**Table of minimum direct gap, birefringence and electronic permittivity for crystals of space group P6_3/mmc that contain bromine**

For 9 crystals of space group P6_3/mmc that contain bromine, the minimum direct gap, birefringence and electronic permittivity were calculated with PBEsol using VASP 6.6.1, and the results are collected in the following table.

```
crystal,minimum direct gap (eV),"birefringence, extraordinary less ordinary index",electronic relative permittivity
KBr,4.197,0.0474,2.224
RbBr,4.112,0.0503,2.201
CsCaBr3,4.101,0.0157,3.054
CsMgBr3,4.085,0.0134,3.212
CsZnBr3,3.241,0.0677,3.650
K3Mo2BrO7,3.116,0.0397,3.047
RbZnBr3,3.098,0.0606,3.565
CsCdBr3,2.847,0.0457,3.559
RbCdBr3,2.683,0.0377,3.476
```

The minimum direct gap ranges from 2.683 eV for RbCdBr3 to 4.197 eV for KBr. In general, the electronic permittivity is lower where the minimum direct gap is larger, with some exceptions. The comparison of CsZnBr3 with RbCdBr3 runs against this pattern. Although CsZnBr3 has a larger minimum direct gap (3.241 eV versus 2.683 eV), its electronic permittivity of 3.650 is higher than that of RbCdBr3 (3.476). The crystals RbBr and CsMgBr3 have nearly the same minimum direct gap (4.112 eV and 4.085 eV), but clearly different values of electronic permittivity (2.201 and 3.212).